Computed surface energy and mean nearest-neighbour distance for films with (11-20) faces

The table lists the calculated surface energy and mean nearest-neighbour distance of 11 films with (11-20) faces, obtained at the rigid-ion Morse level with LAMMPS 22 Jul 2025.

```
crystal         crystal structure    film  surface energy (J/m²)  mean nearest-neighbour distance (Å)
BaSrO2(11-20)               P-6m2   5.5 Å                   1.00                                 2.51
SrCa3O4(11-20)               R-3m   8.6 Å                   1.32                                 2.37
Mg3ZnO4(11-20)               R-3m   4.5 Å                   2.03                                 2.06
MgSnO3(11-20)                 R-3  10.5 Å                   1.93                                 1.99
MgZnO2(11-20)               P-6m2   3.5 Å                   1.12                                 1.98
MgO(11-20)               wurtzite   8.3 Å                   1.28                                 1.96
MgZn2O3(11-20)               P3m1   8.2 Å                   1.28                                 1.93
CuScO2(11-20)            P6_3/mmc   6.4 Å                   1.13                                 1.92
MgZn3O4(11-20)                R3m   6.4 Å                   1.28                                 1.92
ScAlO3(11-20)                 R-3   5.1 Å                   2.02                                 1.84
ZnSiO3(11-20)                 R3m  11.0 Å                   0.33                                 1.74
```

Among these crystals, Mg3ZnO4(11-20) had the highest surface energy, at 2.03 J/m², and ZnSiO3(11-20) the lowest, at 0.33 J/m². In this table, the surface energy and the mean nearest-neighbour distance showed no clear relation to each other.